**Results for films with (110) faces: calculated ionisation energy, surface energy, electron affinity and band gap**

The table below lists the ionisation energy, surface energy, electron affinity and band gap of 10 films with (110) faces, calculated with PBE in GPAW.

```
crystal       crystal structure    film  ionisation energy (eV)  surface energy (J/m²)  electron affinity (eV)  band gap (eV)
RbNaHI(110)                P4mm  12.3 Å                     4.7                  0.067                     1.5           3.14
BaTe(110)             rock salt   5.0 Å                     4.5                  0.405                     2.1           2.37
SrS(110)              rock salt  16.9 Å                     4.1                  0.816                     2.0           2.15
AlSb(110)           zinc blende   4.4 Å                     5.1                  0.455                     3.7           1.44
CdS(110)            zinc blende  14.6 Å                     6.0                  0.356                     4.6           1.41
ZrGeTe4(110)             Cmc2_1   3.8 Å                     5.0                  0.315                     3.9           1.18
InP(110)            zinc blende  12.6 Å                     5.2                  0.593                     4.2           1.01
CdHgS2(110)              Pmn2_1  14.6 Å                     5.8                  0.235                     4.9           0.83
BP(110)             zinc blende   7.9 Å                     5.7                  1.964                     5.1           0.55
NaFeF3(110)                Cmcm   9.0 Å                     4.0                  0.412                     3.8           0.29
```

With an ionisation energy of 6.0 eV, CdS(110) stands at the top of the set. NaFeF3(110) stands at the bottom, with 4.0 eV. Crystals with a larger electron affinity tend to have a higher ionisation energy as well, although the trend is not without exceptions. One departure from the trend concerns NaFeF3(110) and RbNaHI(110). With 3.8 eV against 1.5 eV, NaFeF3(110) has the larger electron affinity, but its ionisation energy (4.0 eV) is lower than that of RbNaHI(110) (4.7 eV).